Using SIESTA 5.4.2 and PBE, we determined the density and lattice parameter a of 6 crystals of space group R-3m that contain rhodium. The table summarizes these results. Values of the mean atomic mass were taken from the formula of each crystal rather than from the calculations.

```
crystal,density (g/cm³),a (Å),mean atomic mass (u)
RhMo,11.1,2.756,99.43
RhAgO2,7.6,3.108,60.69
PtRh,16.7,2.759,149.00
CuRhO2,6.8,3.117,49.61
Al2Cu5Rh,7.7,4.144,59.33
RhRu,12.1,2.698,101.99
```

The data showed a general tendency for the mean atomic mass to be lower where the lattice parameter a was larger. The tendency did not hold for PtRh compared with RhMo: with a larger lattice parameter a (2.759 Å against 2.756 Å), PtRh had a higher mean atomic mass, 149.00 u against 99.43 u. The extremes of the lattice parameter a were 4.144 Å for Al2Cu5Rh and 2.698 Å for RhRu.